Calculated density and degree of spin polarisation near the Fermi level of crystals of three elements

The table below lists the density and degree of spin polarisation near the Fermi level of 10 crystals of three elements, all calculated with PBEsol in VASP 6.6.1.

| crystal | structure | density (g/cm³) | degree of spin polarisation (%) |
|---|---|---|---|
| CoPO3 | P4mm | 4.6 | 19.73 |
| CrSiO4 | Cmmm | 4.6 | 100.00 |
| VAl2Ge | P4/mmm | 5.0 | 4.19 |
| CaRhO3 | Cmcm | 5.8 | 33.98 |
| FePbO3 | cubic perovskite | 9.2 | 3.87 |
| LaGdNi4 | F-43m | 9.6 | 9.81 |
| CoNi2Ag3 | Cm | 10.0 | 74.11 |
| CoNi2Pd | P3m1 | 10.1 | 75.14 |
| MnCo3Pt2 | P4/mmm | 14.2 | 7.19 |
| Fe2CoPt5 | I4/mmm | 17.2 | 39.99 |

Crystals that contain oxygen (4 of them) have a mean density of 6.0 g/cm³, compared with 11.0 g/cm³ for the others. We see no clear connection between the density and the degree of spin polarisation near the Fermi level here.